Calculated change in volume per atom and distance to the site's neighbours for point defects in crystals that contain tungsten

This table covers 10 point defects in crystals that contain tungsten and gives change in volume per atom and distance to the site's neighbours for each. The values come from rVV10 calculations run in the unnamed code.

| crystal | crystal structure | defect | change in volume (%) | mean distance to neighbours (Å) |
|---|---|---|---|---|
| NbWSe4 | P-6m2 | 25% P | -2.458 | 2.433 |
| W2N3 | P6_3/mmc | Cr-doped, cell of 40 atoms | -0.903 | 2.097 |
| W4Te3Se5 | Cm | V-doped, cell of 24 atoms | -0.536 | 2.547 |
| NbWS4 | P-6m2 | Bi-doped, cell of 24 atoms | 4.294 | 2.701 |
| WS2 | P6_3/mmc | Ag-doped, cell of 24 atoms | 2.420 | 2.576 |
| WMoSe4 | P-6m2 | Nb-doped, cell of 24 atoms | 0.238 | 2.605 |
| Hf3WSe8 | Pmm2 | P-doped, cell of 24 atoms | -0.916 | 2.549 |
| WTe2 | P6_3/mmc | 25% Ti | 1.627 | 2.790 |
| NbWTeSe3 | P3m1 | Ta-doped, cell of 24 atoms | 0.772 | 2.631 |
| W2Se3S | P3m1 | N-doped, cell of 24 atoms | -1.137 | 2.030 |

At the top for distance to the site's neighbours stands WTe2 with 25% Ti, with 2.790 Å. At the bottom stands N-doped W2Se3S, with 2.030 Å. Where the distance to the site's neighbours is larger, the change in volume per atom is mostly larger too. Compare Ta-doped NbWTeSe3 with Ag-doped WS2. The distance to the site's neighbours is 2.631 Å for Ta-doped NbWTeSe3 and 2.576 Å for Ag-doped WS2. The change in volume per atom is 0.772 % and 2.420 %. So Ta-doped NbWTeSe3 has the larger distance to the site's neighbours and yet the smaller change in volume per atom. Averaged over the 3 crystals that contain tellurium, the distance to the site's neighbours is 2.656 Å. Over all other crystals it is 2.427 Å. V-doped W4Te3Se5 and Ag-doped WS2 have nearly the same distance to the site's neighbours, 2.547 Å and 2.576 Å. Their change in volume per atom differs clearly, -0.536 % against 2.420 %.